## Computed minimum direct gap, electron affinity and ionisation energy of films that contain sulfur

The table below lists minimum direct gap, electron affinity and ionisation energy for 10 films that contain sulfur. These are calculated values, obtained with PBE0@PBE using GPAW. The atomic positions and cell shapes were taken from a prior PBEsol relaxation.

| crystal | crystal structure | film | minimum direct gap (eV) | electron affinity (eV) | ionisation energy (eV) |
|---|---|---|---|---|---|
| AgBiSCl2(100) | Cmcm | 4.0 Å | 3.93 | 3.597 | 7.530 |
| K2S3(100) | Cmc2_1 | 10.7 Å | 3.25 | 2.561 | 5.805 |
| BiS2(001) | C2/m | 22.0 Å | 2.53 | 3.287 | 5.606 |
| KLiZnS2(100) | I-4m2 | 3.9 Å | 4.42 | 1.551 | 5.968 |
| LiGaS2(010) | Pna2_1 | 15.8 Å | 4.80 | 2.714 | 7.511 |
| SnPbSeS(11-20) | R3m | 4.2 Å | 2.70 | 2.878 | 5.447 |
| Cd2SeS(11-20) | P3m1 | 8.4 Å | 3.29 | 3.672 | 6.965 |
| Zn3SeS2(100) | Imm2 | 7.7 Å | 4.20 | 2.907 | 7.103 |
| CdPbS2(10-10) | R-3m | 4.6 Å | 3.28 | 3.242 | 6.193 |
| BaSeS3(001) | P2_1/m | 20.4 Å | 2.62 | 3.296 | 5.919 |

If you compare ionisation energies and minimum direct gaps, the crystals with the higher ionisation energies mostly also have the larger minimum direct gaps. The trend does not hold everywhere. AgBiSCl2(100) has a higher ionisation energy than KLiZnS2(100) (7.530 eV vs. 5.968 eV), and still its minimum direct gap (3.93 eV) is smaller than that of KLiZnS2(100) (4.42 eV). Looking at the minimum direct gap, the range runs from 2.53 eV for BiS2(001) up to 4.80 eV for LiGaS2(010). The ionisation energy is almost identical for KLiZnS2(100) (5.968 eV) and BaSeS3(001) (5.919 eV), while the minimum direct gap is quite different: 4.42 eV against 2.62 eV.